### Maximum atomic spin moment and gap between filled and empty levels across point defects in crystals that contain yttrium

The table lists the maximum atomic spin moment and gap between filled and empty levels of 10 point defects in crystals that contain yttrium, all calculated with PBEsol in CP2K. The structures we use had previously been relaxed with a different method, r2SCAN.

\begin{tabular}{lrrrr}
\hline
crystal & crystal structure & defect & max. spin moment of an atom (μB) & gap between filled and empty levels (eV) \\
\hline
Cs2LiYCl6 & Fm-3m & Cl vacancy, cell of 29 atoms & 0.71 & 0.569 \\
YAlO3 & R32 & 8.33\% N & 0.79 & 0.569 \\
YNbO4 & C2/c & 6.25\% N & 0.76 & 0.537 \\
Y2TaNbO8 & C2 & Br-doped, cell of 24 atoms & 0.89 & 0.424 \\
YScO3 & P2\_1/m & Y vacancy, cell of 29 atoms & 0.44 & 0.396 \\
Y3TaO7 & Cmcm & Mo-doped, cell of 44 atoms & 0.91 & 0.165 \\
YCuO2 & R-3m & Ti-doped, cell of 28 atoms & 0.93 & 0.044 \\
Cs2NaYF6 & Fm-3m & 16.7\% S & 0.97 & 0.000 \\
YGa2InN4 & I-4 & Ca-doped, cell of 32 atoms & 0.24 & 0.000 \\
YScInN3 & Cm & C-doped, cell of 24 atoms & 0.40 & 0.000 \\
\hline
\end{tabular}

Across the table, the gap between filled and empty levels and the maximum atomic spin moment appear unrelated. Ca-doped YGa2InN4 has the smallest maximum atomic spin moment of the set and Cs2NaYF6 with 16.7% S the largest, with 0.24 μB and 0.97 μB.